Change in volume per atom and substitution energy across gallium-doped crystals that contain tellurium, as calculated

Using PBEsol as implemented in the unnamed code, we computed the change in volume per atom and substitution energy of 20 gallium-doped crystals that contain tellurium, and the table shows them side by side.

\begin{tabular}{lrrrr}
\hline
crystal & crystal structure & defect & change in volume (\%) & substitution energy (eV) \\
\hline
Mg2InAgTe4 & I-42m & Ga-doped, cell of 32 atoms & -1.23 & 0.06 \\
InCuTe2 & I-42d & Ga-doped, cell of 32 atoms & -1.20 & 0.01 \\
Zn2HgTe2Se & Cm & Ga-doped, +4.5\% biaxial strain in the (10-10) plane, cell of 24 atoms & -0.46 & 0.08 \\
ZnAg2GeTe4 & I-4 & Ga-doped, cell of 32 atoms & -0.38 & -0.52 \\
MgHg4Te5 & I-4m2 & Ga-doped, cell of 30 atoms & -0.28 & 0.20 \\
Cd3Hg3Te4Se2 & P3m1 & Ga-doped, cell of 36 atoms & -0.24 & 0.80 \\
Cd4Te3Se & Pm & Ga-doped, cell of 32 atoms & -0.12 & 0.90 \\
ZnCdHg2Te4 & I-4 & Ga-doped, cell of 32 atoms & -0.04 & 0.72 \\
AlAgTe2 & I-42d & Ga-doped, cell of 32 atoms & -0.02 & 0.29 \\
MgCd3Te4 & R3m & Ga-doped, cell of 32 atoms & 0.04 & 0.93 \\
Al2TeC & R3m & Ga-doped, cell of 64 atoms & 0.04 & 0.43 \\
Sc2GeTe4 & I-4m2 & Ga-doped, cell of 35 atoms & 0.05 & -0.09 \\
ZnCdHgTe3 & P3m1 & Ga-doped, −2.4\% biaxial strain in the (0001) plane, cell of 24 atoms & 0.12 & 0.23 \\
ZnCu2GeTe4 & I-4 & Ga-doped, cell of 32 atoms & 0.96 & 0.36 \\
NiTe & NiAs type & Ga-doped, +0.5\% biaxial strain in the (0001) plane, cell of 32 atoms & 0.96 & 0.79 \\
ZnBeTe2 & I-42d & Ga-doped, cell of 32 atoms & 1.04 & 1.10 \\
MgZnTe2 & R3m & Ga-doped, cell of 32 atoms & 1.28 & 0.97 \\
Mg2Zn2Hg3Te7 & Cm & Ga-doped, cell of 28 atoms & 1.31 & 0.76 \\
HgZnTe2 & R3m & Ga-doped, cell of 28 atoms & 1.33 & 0.84 \\
Zn4BeTe2Se3 & Imm2 & Ga-doped, cell of 30 atoms & 1.36 & 1.25 \\
\hline
\end{tabular}

Ga-doped Mg2InAgTe4 has the smallest change in volume per atom in the set, -1.23 %, while that of Ga-doped Zn4BeTe2Se3 is the largest, at 1.36 %. In most rows, change in volume per atom and substitution energy move together: a larger change in volume per atom usually comes with a higher substitution energy. One pair that goes against it is Ga-doped ZnCdHgTe3 and Ga-doped Cd3Hg3Te4Se2. Although Ga-doped ZnCdHgTe3 has the larger change in volume per atom, 0.12 % compared with -0.24 %, its substitution energy of 0.23 eV is lower than the 0.80 eV of Ga-doped Cd3Hg3Te4Se2. Ga-doped ZnCu2GeTe4 and Ga-doped Cd4Te3Se break the pattern as well. At 0.96 %, Ga-doped ZnCu2GeTe4 has the larger change in volume per atom of the two, compared with -0.12 % for Ga-doped Cd4Te3Se, and its substitution energy is nevertheless lower, at 0.36 eV against 0.90 eV. Averaged over the 3 crystals that contain silver, the change in volume per atom comes to -0.54 %. For the others it is 0.36 %. All defects here carry no charge. Their energies assume that atoms are exchanged with the pure elements.